This table covers 12 crystals of space group R3m and gives volume per atom, band gap, effective hole mass and effective electron mass for each. The values come from TPSS calculations run in VASP.

| crystal | volume per atom (Å³) | band gap (eV) | hole mass (mₑ) | electron mass (mₑ) |
|---|---|---|---|---|
| AlBiO3 | 11.17 | 2.432 | 1.4 | 0.3 |
| IrHS2 | 17.13 | 1.553 | 1.0 | 0.5 |
| Si2GeN4 | 8.87 | 2.684 | 0.9 | 0.4 |
| Sc2AlGaN4 | 10.26 | 0.754 | 0.6 | 0.4 |
| SiC | 10.39 | 1.925 | 0.6 | 0.3 |
| Sc2AlInN4 | 11.08 | 1.015 | 0.6 | 0.4 |
| GeC | 12.36 | 1.886 | 0.4 | 0.3 |
| AlBP2 | 16.14 | 0.685 | 0.4 | 0.3 |
| GaAlP2 | 20.65 | 1.656 | 0.3 | 0.3 |
| Al2SbAs | 26.49 | 0.631 | 0.2 | 0.1 |
| SnC | 16.42 | 0.575 | 0.1 | 0.1 |
| AlInAs2 | 26.05 | 0.608 | 0.1 | 0.1 |

The largest band gap belongs to Si2GeN4 (2.684 eV), and the smallest band gap to SnC (0.575 eV). Where the band gap is larger, the effective hole mass is mostly larger too. SiC and IrHS2 go against this. SiC has the larger band gap (1.925 eV against 1.553 eV) but the smaller effective hole mass (0.6 mₑ against 1.0 mₑ). Down one group of the periodic table: SiC 1.925 eV, GeC 1.886 eV, SnC 0.575 eV. The band gap falls at each step.